## Crystals of 5 elements: band gaps

I ran r2SCAN calculations in VASP 6.6.1 on 13 crystals of 5 elements, and the table below collects their band gaps. Structures had been relaxed with PBE prior to these runs. The column for mean atomic mass is derived from each formula, not computed.

```
crystal,mean atomic mass (u),band gap (eV)
Ba2SrCaTi4O12 (I4/mmm),39.29,2.117
Ti4Ni4PtSiGe2 (Pm),66.22,0.000
LiZrHfBiO6 (I-4),58.16,2.619
HfTa2NbCo6Ge2 (P3m1),94.35,0.000
Al2Ga2InAs4P (Cm),63.89,1.221
Sc3ZrHf2FeTe2 (Amm2),99.35,0.000
BaLiLaHf3O9 (P3m1),64.18,3.986
Zn4Hg4TeSe3S4 (P3m1),97.29,0.443
SrCaZrTiO6 (F-43m),36.28,2.872
Sr2Pd4SbAs2P (P4mm),90.35,0.000
CoNiPt6Si4Ge4 (Cm),105.69,0.000
Ga3In3Sb4AsP (Cm),95.55,0.000
Lu2TaNbSi4O16 (P-4m2),41.34,3.107
```

The 5 crystals that contain oxygen have a mean band gap of 2.940 eV. The others average 0.208 eV. The band gap and the mean atomic mass tend to move in opposite directions in this table. Compare BaLiLaHf3O9 with Ba2SrCaTi4O12: BaLiLaHf3O9 has the larger band gap (3.986 eV versus 2.117 eV), but a mean atomic mass (64.18 u) that is higher than that of Ba2SrCaTi4O12 (39.29 u).